This table holds calculated values of the elastic constant C44, elastic constant C33 and band gap for 13 crystals that contain phosphorus. The calculations were done in VASP at the r2SCAN+D3(BJ) level. The mean atomic mass follows from the formula and does not depend on the calculations.

| crystal | C44 (GPa) | C33 (GPa) | band gap (eV) | mean atomic mass (u) |
|---|---|---|---|---|
| As3P (R-3m) | 46 | 29 | 0.000 | 63.93 |
| In2AsP (P-4m2) | 43 | 94 | 0.604 | 83.88 |
| Al3GaSb2P2 (P-4m2) | 50 | 107 | 1.042 | 57.02 |
| AlSnPS (P3m1) | 11 | 30 | 1.052 | 52.18 |
| AlGePS (P3m1) | 9 | 32 | 1.122 | 40.66 |
| AlGaIn2P4 (P3m1) | 34 | 171 | 1.238 | 56.28 |
| AlSiPS (P3m1) | 8 | 31 | 1.242 | 29.53 |
| Ga2AsP (P-4m2) | 69 | 111 | 1.529 | 61.34 |
| Mg3P2 (P-3m1) | 36 | 116 | 1.595 | 26.97 |
| CdPSe3 (R-3) | 9 | 29 | 1.661 | 76.06 |
| PI3 (P6_3) | 5 | 12 | 2.233 | 102.92 |
| PBr3 (P6_3) | 4 | 9 | 3.316 | 67.67 |
| PCl3 (P6_3) | 6 | 9 | 4.377 | 34.33 |

The elastic constant C44 ranges from 4 GPa for PBr3 up to 69 GPa for Ga2AsP. There is a general tendency for the elastic constant C33 to be higher in crystals whose elastic constant C44 is higher. Not every pair follows this. Although As3P has a higher elastic constant C44 than AlGePS (46 GPa against 9 GPa), its elastic constant C33 is lower (29 GPa against 32 GPa). The series AlSiPS 8 GPa, AlGePS 9 GPa, AlSnPS 11 GPa changes only one element, taken from successive rows of one group. The elastic constant C44 grows at every step. For the 3 crystals that contain arsenic, the mean elastic constant C44 comes to 53 GPa. The remaining crystals average 17 GPa.